### Density, formation energy and minimum direct gap for crystals that contain silicon: calculated values

For 9 crystals that contain silicon, we calculated density, formation energy and minimum direct gap with PBE as implemented in VASP, and the results are collected below. Whether all of these crystals can be made is not something these calculations show. A few of them exist only on paper.

<table>
<tr><th>crystal</th><th>structure</th><th>density (g/cm³)</th><th>formation energy (eV/atom)</th><th>minimum direct gap (eV)</th></tr>
<tr><td>Y2Si2O7</td><td>P2_1/m</td><td>3.962</td><td>-3.244</td><td>5.322</td></tr>
<tr><td>TaAlSi2O8</td><td>I-4m2</td><td>5.444</td><td>-2.719</td><td>4.244</td></tr>
<tr><td>MgZnSi2N4</td><td>P2_1</td><td>3.916</td><td>-0.986</td><td>3.879</td></tr>
<tr><td>SiSn2CO8</td><td>C2</td><td>3.925</td><td>-1.604</td><td>2.499</td></tr>
<tr><td>ZrTiSi2O8</td><td>I-4</td><td>4.657</td><td>-2.882</td><td>2.468</td></tr>
<tr><td>SiGeSn2O8</td><td>R3m</td><td>2.694</td><td>-1.663</td><td>2.217</td></tr>
<tr><td>Si3Pb2C5</td><td>C2</td><td>7.021</td><td>0.486</td><td>2.010</td></tr>
<tr><td>SiCO4</td><td>P-3m1</td><td>2.061</td><td>-1.399</td><td>1.673</td></tr>
<tr><td>HfTi2Si3C6</td><td>P31m</td><td>4.865</td><td>-0.131</td><td>1.151</td></tr>
</table>

The minimum direct gap and the formation energy tend to move in opposite directions: where the minimum direct gap is larger, the formation energy is mostly lower. Look at MgZnSi2N4 and SiGeSn2O8 to see that the rule is not strict: MgZnSi2N4 has a larger minimum direct gap (3.879 eV against 2.217 eV), but a higher formation energy (-0.986 eV/atom against -1.663 eV/atom). The highest formation energy in the table belongs to Si3Pb2C5 (0.486 eV/atom), the lowest to Y2Si2O7 (-3.244 eV/atom).